Here we look at 8 crystals that contain oxygen. Their minimum direct gaps were calculated in VASP with r2SCANh, and the table below shows the results. Before these calculations, all structures were relaxed with a different method, PBE. Only the mean atomic mass stands apart here, as it is obtained from the formula and not from the calculations.

```
crystal    structure  mean atomic mass (u)  minimum direct gap (eV)
SnSiO4          P6_3                 35.13                    4.520
AlInO3      P6_3/mmc                 37.96                    3.927
Sr2ZrTiO6       I4/m                 41.03                    3.909
TiGeO3          Amm2                 33.70                    3.355
Sr4As2O       I4/mmm                 73.76                    2.128
Sr4Sb2O       I4/mmm                 87.14                    1.959
Sr4Bi2O       I4/mmm                112.06                    1.904
Sr4N2O        I4/mmm                 56.36                    0.806
```

Of all the crystals here, SnSiO4 has the largest minimum direct gap (4.520 eV), while Sr4N2O has the smallest (0.806 eV). There is a general tendency in the table for the mean atomic mass to decrease as the minimum direct gap increases. Not every pair follows the trend. Compare AlInO3 and TiGeO3: the minimum direct gap is 3.927 eV for AlInO3 and 3.355 eV for TiGeO3, while the mean atomic mass is 37.96 u and 33.70 u, so here the mean atomic mass is higher for the crystal whose minimum direct gap is larger. The 5 crystals that contain strontium have a mean minimum direct gap of 2.141 eV, while the others average 3.934 eV. If we follow one element down its group of the periodic table, keeping the rest fixed, the minimum direct gap falls at each step: Sr4As2O 2.128 eV, Sr4Sb2O 1.959 eV, Sr4Bi2O 1.904 eV.